Calculated electron affinity and minimum direct gap of films with (11-20) faces

This table gives electron affinity and minimum direct gap for 10 films with (11-20) faces. None of these values are measured. They come from PBE calculations carried out in GPAW.

\begin{tabular}{lrrrr}
\hline
crystal & crystal structure & film & electron affinity (eV) & minimum direct gap (eV) \\
\hline
InCuSe2(11-20) & R3m & 6.2 Å & 4.6 & 0.360 \\
Mg2Sn2SbAs3(11-20) & – & 9 Å, Sb at the surface & 4.4 & 0.452 \\
Ga2BiAs(11-20) & P3m1 & 6.5 Å & 4.4 & 0.708 \\
Ge3C(11-20) & P3m1 & 7.3 Å & 4.3 & 0.486 \\
GeSnTeS(11-20) & R3m & 6.3 Å & 4.2 & 0.940 \\
CdHgTeS(11-20) & – & 8 Å, Te at the surface & 4.1 & 0.757 \\
InAgS2(11-20) & R-3m & 3.8 Å & 3.7 & 2.700 \\
Sc2AlInN4(11-20) & P3m1 & 5.2 Å & 3.2 & 1.211 \\
YAl3N4(11-20) & P3m1 & 4.9 Å & 2.7 & 1.580 \\
Na2BrCl(11-20) & R-3m & 10.4 Å & 2.2 & 3.827 \\
\hline
\end{tabular}

The minimum direct gap is largest for Na2BrCl(11-20) (3.827 eV) and smallest for InCuSe2(11-20) (0.360 eV). Crystals with a larger minimum direct gap mostly have a smaller electron affinity, though this is a tendency and not a strict rule. The trend does not hold for Ga2BiAs(11-20) and Ge3C(11-20). The minimum direct gap is 0.708 eV for Ga2BiAs(11-20) and 0.486 eV for Ge3C(11-20), while the electron affinity is 4.4 eV and 4.3 eV respectively, so the electron affinity of Ga2BiAs(11-20) is larger.